Calculation of volume per atom, static permittivity and minimum optical phonon frequency for crystals that contain selenium

In the table, calculated values of the volume per atom, static permittivity and minimum optical phonon frequency are given for 6 crystals that contain selenium. The calculations were performed with the unnamed code at the r2SCAN level.

```
crystal           volume per atom (Å³)  static relative permittivity  min. optical phonon at Γ (cm⁻¹)
Be2Cd2Te3Se (C2)                26.600                            10                               52
Mg2Cd2Te3Se (C2)                32.614                             9                               45
MgCd2Se3 (Cc)                   27.945                             9                               37
Ga2TeSeS (Cc)                   27.572                             9                               49
AlPSe2S2 (C2)                   24.857                             7                               66
MgSe (wurtzite)                 26.298                             7                               60
```

A tendency is observed for the minimum optical phonon frequency to be lower where the volume per atom is larger. Mg2Cd2Te3Se goes against this: its volume per atom is larger than that of MgCd2Se3 (32.614 Å³ against 27.945 Å³), yet its minimum optical phonon frequency is higher (45 cm⁻¹ against 37 cm⁻¹).

For the 3 entries that contain cadmium, the volume per atom averages 29.053 Å³. The remaining entries average 26.242 Å³. The largest volume per atom in the table is found for Mg2Cd2Te3Se (32.614 Å³), and the smallest for AlPSe2S2 (24.857 Å³).